# A computational survey of distance to the site's neighbours, density of states near the Fermi level and substitution energy in barium-doped crystals

Calculated values of the distance to the site's neighbours, density of states near the Fermi level and substitution energy are presented for 8 barium-doped crystals. The calculations were carried out with VASP 6.6.1 at the r2SCAN level.

\begin{tabular}{lrrrrr}
\hline
crystal & crystal structure & defect & mean distance to neighbours (Å) & DOS within 0.4 eV of the Fermi level (states/eV per atom) & substitution energy (eV) \\
\hline
LaIrSi3 & I4mm & Ba-doped, cell of 25 atoms & 3.3156 & 0.289 & 1.642 \\
LaPd2Ge2 & I4/mmm & Ba-doped, cell of 25 atoms & 3.3971 & 0.565 & 1.344 \\
LaRu2P2 & I4/mmm & Ba-doped, cell of 25 atoms & 3.3925 & 0.471 & 0.923 \\
Rb & bcc & Ba-doped, cell of 32 atoms & 4.9542 & 0.923 & 0.567 \\
SrPt2 & cubic Laves & Ba-doped, cell of 24 atoms & 3.3180 & 0.521 & 0.294 \\
SrSi2 & I4\_1/amd & Ba-doped, cell of 30 atoms & 3.3563 & 0.290 & 0.171 \\
SrPd5 & P6/mmm & Ba-doped, cell of 36 atoms & 3.3981 & 0.812 & 0.130 \\
CsRbSb2O6 & Fm-3m & Ba-doped, cell of 40 atoms & 2.8404 & 0.031 & -5.057 \\
\hline
\end{tabular}

The density of states near the Fermi level is highest for Ba-doped Rb, at 0.923 states/eV per atom, and lowest for Ba-doped CsRbSb2O6, at 0.031 states/eV per atom. A larger distance to the site's neighbours is, for the most part, accompanied by a higher density of states near the Fermi level.

Ba-doped LaRu2P2 and Ba-doped SrPt2 run counter to this tendency. The distance to the site's neighbours of Ba-doped LaRu2P2 (3.3925 Å) exceeds that of Ba-doped SrPt2 (3.3180 Å), whereas the density of states near the Fermi level of Ba-doped LaRu2P2 (0.471 states/eV per atom) is lower than that of Ba-doped SrPt2 (0.521 states/eV per atom). The distance to the site's neighbours of Ba-doped SrSi2 (3.3563 Å) is very close to that of Ba-doped SrPd5 (3.3981 Å), whereas their densities of states near the Fermi level are distinctly different, at 0.290 states/eV per atom and 0.812 states/eV per atom respectively.